## A comparison of degree of spin polarisation near the Fermi level and product of resistivity and mean free path in crystals of three elements

The table gives calculated values of the degree of spin polarisation near the Fermi level and product of resistivity and mean free path for 8 crystals of three elements. The calculations were done in VASP with PBEsol.

```json
[
  {"crystal": "Co2PdPt (Pmmm)", "degree of spin polarisation (%)": 68, "resistivity × mean free path (×10⁻¹⁶ Ω m²)": 6.38},
  {"crystal": "TiAl2Ru (Heusler)", "degree of spin polarisation (%)": 55, "resistivity × mean free path (×10⁻¹⁶ Ω m²)": 9.77},
  {"crystal": "FeNi2Cu (R3m)", "degree of spin polarisation (%)": 51, "resistivity × mean free path (×10⁻¹⁶ Ω m²)": 7.03},
  {"crystal": "Fe2PdPt (Cmmm)", "degree of spin polarisation (%)": 45, "resistivity × mean free path (×10⁻¹⁶ Ω m²)": 8.19},
  {"crystal": "Fe2NiPt (Cmmm)", "degree of spin polarisation (%)": 39, "resistivity × mean free path (×10⁻¹⁶ Ω m²)": 8.03},
  {"crystal": "Co2NiIr (P-6m2)", "degree of spin polarisation (%)": 26, "resistivity × mean free path (×10⁻¹⁶ Ω m²)": 6.52},
  {"crystal": "Mn3ZnN (Pm-3m)", "degree of spin polarisation (%)": 16, "resistivity × mean free path (×10⁻¹⁶ Ω m²)": 9.08},
  {"crystal": "Co2RhRu (P3m1)", "degree of spin polarisation (%)": 7, "resistivity × mean free path (×10⁻¹⁶ Ω m²)": 5.71}
]
```

The product of resistivity and mean free path and the degree of spin polarisation near the Fermi level do not seem to be related in any clear way for these crystals. The 3 crystals that contain platinum have a mean degree of spin polarisation near the Fermi level of 51 %, while the others have a mean degree of spin polarisation near the Fermi level of 31 %.